Here we consider 7 crystals of space group P6_3/mmc and report their densities of states near the Fermi level, which were calculated at the LDA (VWN) level with FLEUR. The geometries were taken from an earlier relaxation with r2SCAN. The mean atomic mass simply reflects the formula of each crystal and is not a calculated result.

| crystal | mean atomic mass (u) | DOS within 0.2 eV of the Fermi level (states/eV per atom) |
|---|---|---|
| Ni2Sn | 79 | 0.61 |
| GaMo2C | 68 | 0.58 |
| Nb2PbC | 101 | 0.46 |
| Nb2SnC | 79 | 0.44 |
| Nb2GeC | 68 | 0.37 |
| Nb2AsC | 68 | 0.36 |
| Cu3Ge | 66 | 0.28 |

On the whole, the mean atomic mass is higher where the density of states near the Fermi level is higher, although the trend is not strict. An example of an exception is provided by GaMo2C and Nb2SnC. The density of states near the Fermi level is higher for GaMo2C (0.58 states/eV per atom) than for Nb2SnC (0.44 states/eV per atom), but the mean atomic mass is lower for GaMo2C, at 68 u against 79 u.